Table of band gap, effective electron mass and effective hole mass for crystals that contain lead

We calculated the band gap, effective electron mass and effective hole mass of 7 crystals that contain lead with LDA in GPAW with local orbitals. The table reports the results. The calculations start from structures relaxed with another method, PBEsol. No calculation enters the mean atomic mass. It is derived from the formula of each crystal.

```
crystal     structure  mean atomic mass (u)  band gap (eV)  electron mass (mₑ)  hole mass (mₑ)
CsKPb2I6       P4/mmm                   135           1.18               0.151            0.11
CsAgPb2I6      P4/mmm                   142           0.51               0.353            0.76
Ge2PbTe2Se       P3m1                   114           0.51               0.184            0.10
CsNaPb2I6      P4/mmm                   133           1.20               0.148            0.12
CsRbPb2I6      P4/mmm                   139           1.18               0.149            0.11
CdPbSeS           R3m                   108           0.46               0.205            0.43
BeCd2PbSe4       Pmm2                    95           0.65               0.177            0.42
```

Crystals with a larger effective electron mass tend to have a smaller band gap. Compare CsAgPb2I6 with CdPbSeS. The effective electron mass is 0.353 mₑ for CsAgPb2I6 and 0.205 mₑ for CdPbSeS. The band gap, however, is 0.51 eV for CsAgPb2I6 and 0.46 eV for CdPbSeS, so it is larger for CsAgPb2I6. The 3 crystals that contain selenium have a mean band gap of 0.54 eV. The others average 1.02 eV. Among these crystals, CsNaPb2I6 reaches the largest band gap. The crystal with the smallest band gap is CdPbSeS.